We calculated the maximum atomic spin moment and density of states near the Fermi level of 7 films with (11-20) faces with r2SCAN. The calculations were run in the unnamed code. The results are in the table. The crystal structures were relaxed with PBEsol before these calculations.

<table>
<tr><th>crystal</th><th>crystal structure</th><th>film</th><th>max. spin moment of an atom (μB)</th><th>DOS within 0.2 eV of the Fermi level (states/eV per atom)</th></tr>
<tr><td>MgMnMo2N4(11-20)</td><td>P-3m1</td><td>7.1 Å</td><td>3.030</td><td>0.390</td></tr>
<tr><td>CoCu2Ag(11-20)</td><td>P-6m2</td><td>3.9 Å</td><td>2.003</td><td>0.405</td></tr>
<tr><td>CoCuAg(11-20)</td><td>P3m1</td><td>5.3 Å</td><td>1.993</td><td>0.522</td></tr>
<tr><td>CoW(11-20)</td><td>WC type</td><td>8.1 Å</td><td>1.630</td><td>0.780</td></tr>
<tr><td>CoPd(11-20)</td><td>WC type</td><td>8.0 Å</td><td>2.234</td><td>0.847</td></tr>
<tr><td>CoNiPd(11-20)</td><td>P3m1</td><td>5.2 Å</td><td>2.150</td><td>0.863</td></tr>
<tr><td>Co2RhRu2(11-20)</td><td>R3m</td><td>5.2 Å</td><td>2.076</td><td>1.276</td></tr>
</table>

Of all the crystals, Co2RhRu2(11-20) has the highest density of states near the Fermi level (1.276 states/eV per atom). MgMnMo2N4(11-20) has the lowest density of states near the Fermi level (0.390 states/eV per atom). For these crystals, the maximum atomic spin moment does not follow the density of states near the Fermi level in any clear way.